# C-axis product of resistivity and mean free path and elastic constant C13 in crystals of three elements

Below are 7 crystals of three elements. For each, the table gives c-axis product of resistivity and mean free path and elastic constant C13, calculated with PBEsol in the unnamed code.

| crystal | c-axis product of resistivity and mean free path (×10⁻¹⁶ Ω m²) | C13 (GPa) |
|---|---|---|
| TaW2N3 (P-62m) | 7.167 | 237.2 |
| TiWN (I4_1md) | 14.407 | 177.2 |
| VWC (I-4m2) | 29.329 | 150.6 |
| Hf2CO (P-3m1) | 12.124 | 118.0 |
| V2AlC (R-3m) | 10.888 | 96.4 |
| SrGa2Au3 (P6/mmm) | 9.829 | 80.1 |
| La2CdCu (P4/mmm) | 14.047 | 47.5 |

Compare c-axis product of resistivity and mean free path with elastic constant C13. No clear pattern emerges in this table. A mean c-axis product of resistivity and mean free path of 17.447 ×10⁻¹⁶ Ω m² holds for the 3 crystals that contain carbon. The remaining crystals average 11.363 ×10⁻¹⁶ Ω m².